## Results for point defects in crystals that contain nitrogen: maximum shift of a host atom and outward shift of the neighbours

Here I collect 9 point defects in crystals that contain nitrogen together with their maximum shift of a host atom and outward shift of the neighbours. All values come from my own CHGNet 0.3.0 calculations in the chgnet package.

```
crystal     crystal structure                                                               defect  max. shift of a host atom (Å)  mean outward shift of neighbours (Å)
Ta2Nb3N5                P-6m2                           N vacancy (next to 6 Ta), cell of 39 atoms                           0.01                                 0.004
AlIn3N4                  P3m1                            N vacancy (site 3 of 4), cell of 31 atoms                           0.14                                 0.073
ScN                    I4/mmm  Sc vacancy, −3% biaxial strain in the (001) plane, cell of 31 atoms                           0.15                                 0.098
Y2Sc3N5                  R-3m                                          Y vacancy, cell of 29 atoms                           0.16                                 0.156
Si3Ge3N8                   Pm                           Ge vacancy (site 1 of 3), cell of 27 atoms                           0.19                                -0.110
Si5GeN8                    Pm                            N vacancy (site 2 of 8), cell of 27 atoms                           0.23                                -0.034
ZnSiN2                    R3m                                         Si vacancy, cell of 27 atoms                           0.45                                 0.454
Sc2Al2InN5                R3m                     N-on-Sc antisite (site 1 of 2), cell of 40 atoms                           0.50                                -0.186
Ge3N4                  P6_3/m                                         Ge vacancy, cell of 27 atoms                           0.68                                 0.078
```

A plot of maximum shift of a host atom against outward shift of the neighbours for these crystals would show no clear trend.